## Results for crystals that contain hydrogen: formation energy, effective electron mass, volume per atom and refractive index

For 8 crystals that contain hydrogen, the formation energy, effective electron mass, volume per atom and refractive index were calculated with PBE, using VASP, and are collected in the following table.

| crystal | structure | formation energy (eV/atom) | electron mass (mₑ) | volume per atom (Å³) | long-wavelength refractive index |
|---|---|---|---|---|---|
| KBH4 | F-43m | −0.39 | 0.689 | 12.58 | 1.5 |
| AgHF2 | R-3m | −1.31 | 0.576 | 14.87 | 1.5 |
| KH2N | P2_1/m | −0.35 | 0.453 | 13.96 | 1.6 |
| Li2HIO | Pnma | −1.51 | 0.415 | 19.65 | 1.7 |
| K2PH4N | Pm | −0.31 | 0.437 | 18.91 | 1.7 |
| Na2PtH4 | I4/mmm | −0.37 | 0.550 | 13.34 | 1.9 |
| GaHO2 | Pmn2_1 | −1.53 | 0.276 | 8.24 | 2.0 |
| Li2PtH4 | I4/mmm | −0.42 | 0.371 | 9.54 | 2.2 |

The mean refractive index is 1.6 among the 3 crystals that contain potassium and 1.9 among the others. A tendency can be seen for the refractive index to be lower where the effective electron mass is larger. This does not hold for Na2PtH4 and Li2HIO. The effective electron mass of Na2PtH4 is larger (0.550 mₑ against 0.415 mₑ), but its refractive index is higher, at 1.9 against 1.7.